Crystals that contain oxygen: band gaps

The table lists 13 crystals that contain oxygen with their band gaps, calculated with vdW-DF-cx in VASP 6.6.1. The calculations used structures previously relaxed with r2SCAN. Values of mean atomic mass follow directly from the chemical formula.

| crystal | structure | mean atomic mass (u) | band gap (eV) |
|---|---|---|---|
| PdPb2O3 | Immm | 94.80 | 0.0 |
| SrTa2PbO6 | P4/mmm | 75.27 | 0.0 |
| SrBi2O6 | P-31m | 66.84 | 1.4 |
| HfIn2Cu2SnO8 | Imm2 | 55.85 | 0.0 |
| Sr2HfRuO6 | C2/m | 55.08 | 0.0 |
| WTeO6 | P4mm | 50.93 | 0.8 |
| RuO2 | rutile | 44.36 | 0.0 |
| NbO2 | rutile | 41.63 | 0.0 |
| ZrO2 | Pca2_1 | 41.07 | 3.9 |
| Sr2ZrTiO6 | I4/m | 41.03 | 2.6 |
| BaCaTi2O6 | Fm-3m | 36.91 | 1.8 |
| NbAlO4 | Cmc2_1 | 30.65 | 3.1 |
| TiO2 | Pbca | 26.62 | 2.2 |

- A higher mean atomic mass tends to go with a smaller band gap, though not in every case.
- Against the tendency, the band gap of SrBi2O6 is larger than that of NbO2 (1.4 eV against 0.0 eV), although SrBi2O6 has the higher mean atomic mass (66.84 u against 41.63 u).
- The tendency is also not followed by ZrO2 when compared with TiO2. Although a higher mean atomic mass is recorded for ZrO2 (41.07 u, against 26.62 u for TiO2), its band gap of 3.9 eV is larger than that of TiO2, which is 2.2 eV.
- NbO2 (mean atomic mass 41.63 u, band gap 0.0 eV) and ZrO2 (mean atomic mass 41.07 u, band gap 3.9 eV) match in the one property but not in the other.

Calculations like these leave open whether all of the crystals can be made, and some of them exist only on paper.